**Calculated minimum direct gaps of crystals of space group Pm that contain phosphorus**

With PBE in SIESTA, the minimum direct gaps were calculated for 9 crystals of space group Pm that contain phosphorus, and the table collects the results. The mean atomic mass is not a result of the calculations but follows from the formula.

| crystal | mean atomic mass (u) | minimum direct gap (eV) |
|---|---|---|
| AlIn3AsP3 | 67 | 0.909 |
| Al2Ga2AsP3 | 45 | 1.427 |
| AlIn3As2P2 | 73 | 0.406 |
| Ga3InP4 | 56 | 0.875 |
| AlIn5P6 | 66 | 0.888 |
| AlGa2InP4 | 51 | 1.259 |
| AlGa2TlP4 | 62 | 0.682 |
| Ta2NbPO10 | 46 | 1.808 |
| TaNbP2O10 | 35 | 2.470 |

As a tendency, crystals whose mean atomic mass is higher have a smaller minimum direct gap. A counterexample is AlIn3AsP3, whose mean atomic mass of 67 u is higher than the 56 u of Ga3InP4, while its minimum direct gap, 0.909 eV, is larger than the 0.875 eV found for Ga3InP4.

Of the crystals listed, TaNbP2O10 has the largest minimum direct gap, at 2.470 eV, and AlIn3As2P2 the smallest minimum direct gap, at 0.406 eV. The 6 crystals that contain aluminium have a mean minimum direct gap of 0.928 eV, the others one of 1.718 eV.

These calculations say nothing about whether all the crystals can be made. Some of them exist only on paper.